**Crystals that contain oxygen: mean nearest-neighbour distance, shear modulus and bulk modulus**

Calculations with revPBE+D3(BJ), run in Quantum ESPRESSO, provide the mean nearest-neighbour distance, shear modulus and bulk modulus of the 6 crystals that contain oxygen listed below.

\begin{tabular}{lrrrr}
\hline
crystal & structure & mean nearest-neighbour distance (Å) & shear modulus (GPa) & bulk modulus (GPa) \\
\hline
Ca4S3O & Pm-3m & 2.731 & 47.77 & 66.8 \\
BaO & rock salt & 2.779 & 37.23 & 70.5 \\
Ca4SO3 & Pm-3m & 2.528 & 63.46 & 86.8 \\
SrO & rock salt & 2.576 & 58.07 & 87.6 \\
CaO & rock salt & 2.390 & 79.51 & 110.8 \\
MgO & rock salt & 2.098 & 134.12 & 160.2 \\
\hline
\end{tabular}

At the upper end of the range of bulk moduli stands MgO with 160.2 GPa, and at the lower end Ca4S3O with 66.8 GPa. As a rule, those crystals whose bulk modulus is higher also have a shear modulus that is higher. An exception is BaO compared with Ca4S3O. Its bulk modulus is higher: 70.5 GPa versus 66.8 GPa. Its shear modulus is lower: 37.23 GPa versus 47.77 GPa. Descending one group of the periodic table, as in MgO 160.2 GPa, CaO 110.8 GPa, SrO 87.6 GPa, BaO 70.5 GPa, the bulk modulus falls steadily.